For 11 crystals of space group R3m I calculated the formation energy, mean nearest-neighbour distance and elastic constant C13 with SevenNet-0, using SevenNet, and collected the results in the table below.

| crystal | formation energy (eV/atom) | mean nearest-neighbour distance (Å) | C13 (GPa) |
|---|---|---|---|
| Si5Sn3 | 0.153 | 2.449 | 42.1 |
| Fe2Co2Ni | 0.067 | 2.486 | 48.0 |
| Mg2Cu2CO | -0.077 | 2.128 | 61.0 |
| MgRuBiP | -0.148 | 2.513 | 32.0 |
| TaSi4C5 | -0.223 | 1.906 | 119.5 |
| Ti2TaCo8W | -0.260 | 2.470 | 163.5 |
| B2PN | -0.331 | 1.687 | 96.7 |
| Cd5Te4Se | -0.506 | 2.814 | 26.1 |
| ZrTaSiC | -0.692 | 2.357 | 135.6 |
| KNbS3 | -0.972 | 2.514 | 31.4 |
| Hf2Ti2TaN5 | -1.622 | 2.184 | 250.6 |

Of all the entries, Cd5Te4Se has the lowest elastic constant C13 (26.1 GPa), while Hf2Ti2TaN5 has the highest (250.6 GPa). Looking down the columns, crystals with a larger mean nearest-neighbour distance usually show a lower elastic constant C13. For Ti2TaCo8W and Mg2Cu2CO, the mean nearest-neighbour distance is 2.470 Å and 2.128 Å, and the elastic constant C13 is 163.5 GPa and 61.0 GPa. Here the crystal with the larger mean nearest-neighbour distance has the higher elastic constant C13, against the tendency. The mean nearest-neighbour distance hardly separates Fe2Co2Ni (2.486 Å) from Ti2TaCo8W (2.470 Å), but the elastic constant C13 does: 48.0 GPa for the first and 163.5 GPa for the second. The mean elastic constant C13 is 167.3 GPa for the 4 crystals that contain tantalum and 48.2 GPa for all the others.